Crystals of space group R3m and their computed densities of states near the Fermi level

Here we have 9 crystals of space group R3m. Their densities of states near the Fermi level were computed with LDA, using Quantum ESPRESSO. The geometries come from an earlier relaxation with rev-vdW-DF2. The mean atomic mass simply comes from the formula and is not an output of the calculations.

| crystal | DOS within 0.2 eV of the Fermi level (states/eV per atom) | mean atomic mass (u) |
|---|---|---|
| Hf2Si3GeC4 | 0.18 | 56.19 |
| GeSnPbC | 0.21 | 102.64 |
| SnPbSe3 | 0.29 | 112.56 |
| Ga2TeSe2 | 0.31 | 85.00 |
| Ti2Si3C5 | 0.35 | 24.00 |
| SnGeSiC | 0.37 | 57.86 |
| Ga2Te2Se | 0.43 | 94.72 |
| SnPbTe3 | 0.54 | 141.74 |
| Co2NF | 0.69 | 37.72 |

In this table, the density of states near the Fermi level and the mean atomic mass show no clear relation to each other. Of all entries, Co2NF has the highest density of states near the Fermi level, at 0.69 states/eV per atom, and Hf2Si3GeC4 the lowest, at 0.18 states/eV per atom. Taking the 3 crystals that contain germanium on their own gives a mean density of states near the Fermi level of 0.25 states/eV per atom, against 0.43 states/eV per atom for the others.